The table below lists the ionisation energy, minimum direct gap and surface energy of 7 films that contain tellurium. I calculated all values with r2SCAN in GPAW 26.7.0.

```
crystal,crystal structure,film,ionisation energy (eV),minimum direct gap (eV),surface energy (J/m²)
CdHgTeS(11-20),R3m,4.4 Å,5.674,2.05,0.181
ZnTe(110),zinc blende,4.3 Å,5.622,2.77,0.262
MgCdHgTe3(010),Imm2,4.6 Å,5.616,2.00,0.231
Tl2CdGeTe4(100),I-42m,8.3 Å,5.579,1.32,0.177
Pb4TeSeS2(100),C2/m,14.1 Å,5.528,1.62,0.379
Ge2BiSbTe5(010),Cm,6.1 Å,4.716,1.05,0.106
Ge2Sb2Te5(010),Cm,6.0 Å,4.630,0.92,0.104
```

The highest surface energy in the table belongs to Pb4TeSeS2(100), at 0.379 J/m², and the lowest to Ge2Sb2Te5(010), at 0.104 J/m². A larger minimum direct gap usually goes with a higher surface energy here. Compare CdHgTeS(11-20) with Pb4TeSeS2(100). Although CdHgTeS(11-20) has the larger minimum direct gap, 2.05 eV against 1.62 eV, its surface energy of 0.181 J/m² is lower than that of Pb4TeSeS2(100), 0.379 J/m².